# Formation energy, density and volume per atom of crystals that contain hydrogen, calculated

The table gives formation energy, density and volume per atom of 18 crystals that contain hydrogen. These are calculated values, obtained with PET-MAD-S 1.6 in UPET 0.3.1. Unlike the other columns, mean atomic mass is not a calculated value. It is set by the formula.

```
crystal                    formation energy (eV/atom)  density (g/cm³)  volume per atom (Å³)  mean atomic mass (u)
Li2HN (R3m)                                     −0.50             1.45                   8.3                  7.22
K3SiH7 (P4/mbm)                                 −0.23             1.66                  13.9                 13.86
AlH2F (P4/mmm)                                  −1.24             1.95                  10.2                 12.00
CaHF (half-Heusler)                             −2.44             2.51                  13.3                 20.03
KNaPdH4 (I-4m2)                                 −0.29             2.54                  16.1                 24.65
AlGaInH9 (P3m1)                                  0.20             2.69                  11.4                 18.38
Sr2HN (R-3m)                                    −0.78             3.99                  19.8                 47.56
CsH (CsCl type)                                 −0.23             3.99                  27.9                 66.96
TiH (P4_2/mmc)                                  −0.40             4.10                   9.9                 24.44
Rb2Pb2H5Br (P4/mmm)                             −0.21             4.71                  23.6                 67.03
ZrTiH2 (Pm)                                     −0.41             5.09                  11.5                 35.28
Hf2H4SeS (P4/mmm)                               −0.40             5.10                  19.2                 59.01
La4H3N3 (P2/m)                                  −1.22             5.81                  17.2                 60.07
ZrH (P4_2/mmc)                                  −0.47             5.82                  13.2                 46.12
ZrSnH3 (Cmcm)                                   −0.22             5.88                  12.0                 42.59
AlTl4AgH8 (Cmmm)                                 0.36             6.49                  17.6                 68.60
ZrHgH6 (R-3m)                                    0.14             7.76                   8.0                 37.23
AgHgH3 (cubic perovskite)                        0.74             8.92                  11.6                 62.30
```

CsH has the largest volume per atom in the table, at 27.9 Å³. ZrHgH6 has the smallest, at 8.0 Å³. In most cases, a larger volume per atom goes with a higher mean atomic mass.

The trend fails for K3SiH7 and ZrHgH6. Of the two, K3SiH7 has the larger volume per atom, at 13.9 Å³ against 8.0 Å³. Yet its mean atomic mass of 13.86 u is lower than the 37.23 u of ZrHgH6. The volume per atom of CaHF is 13.3 Å³, close to the 13.2 Å³ of ZrH. The mean atomic mass is not close: 20.03 u for CaHF, 46.12 u for ZrH. These calculations do not show whether all of these crystals can be made. Some exist only on paper.